# Computed band gap, electron affinity and ionisation energy for a set of films with (100) faces

Each row gives the band gap, electron affinity and ionisation energy of one of 9 films with (100) faces, as calculated with SCAN in VASP. The geometries come from a prior relaxation with r2SCAN.

```
crystal         crystal structure             film  band gap (eV)  electron affinity (eV)  ionisation energy (eV)
K2HBrO(100)                P2_1/m            6.3 Å          3.940                    0.77                    4.71
GeSiC2(100)                 P-4m2  4.7 Å, H-capped          3.049                    2.01                    5.06
RbKS3(100)                 Cmc2_1           11.0 Å          1.771                    3.06                    4.83
Si3Sn(100)                   P2/m  5.7 Å, H-capped          1.487                    3.51                    4.99
LiGaO2(100)                Pna2_1            8.1 Å          2.348                    3.59                    5.94
SiGeO4(100)                  Cmmm           12.1 Å          3.520                    4.94                    8.46
ZrHfS4(100)                 I-4m2           10.1 Å          1.252                    5.10                    6.35
Al2BAsP2(100)                Imm2            5.5 Å          0.405                    5.18                    5.59
ZrSiGe2O8(100)               Cmmm            9.3 Å          1.407                    5.78                    7.18
```

Of all entries, SiGeO4(100) has the highest ionisation energy, at 8.46 eV, and K2HBrO(100) the lowest, at 4.71 eV. As a rule, a larger electron affinity goes with a higher ionisation energy, though not in every case. Al2BAsP2(100) and SiGeO4(100) do not fit. The electron affinity is larger for Al2BAsP2(100) (5.18 eV against 4.94 eV), while the ionisation energy of Al2BAsP2(100) is lower (5.59 eV against 8.46 eV).